Crystals of space group P1: formation energy and band gap

For this exercise we computed the formation energy and band gap of 12 crystals of space group P1 with r2SCAN+D3(BJ), using GPAW 26.7.0, and collected the results in the following table.

```
crystal     formation energy (eV/atom)  band gap (eV)
ZrHfS4                           -1.90          1.227
Ge3SnSe4S4                       -0.39          1.818
ZrSn3Se3S5                       -0.79          0.758
GaIn2Se3                         -0.67          0.996
B4AsPN2                          -0.26          0.000
TiBrCl3                          -1.79          2.274
TaNbS4                           -1.29          0.000
GeSnSe2S2                        -0.40          1.896
P8TeSe11                         -0.04          1.767
P8Se11S                          -0.08          1.993
In4SeS3                          -0.73          1.525
Na6B2Se5S                        -1.01          2.453
```

The 8 crystals that contain selenium have a mean band gap of 1.651 eV, while the others average 0.875 eV. For this set of crystals, the band gap neither rises nor falls in any recognisable way with the formation energy.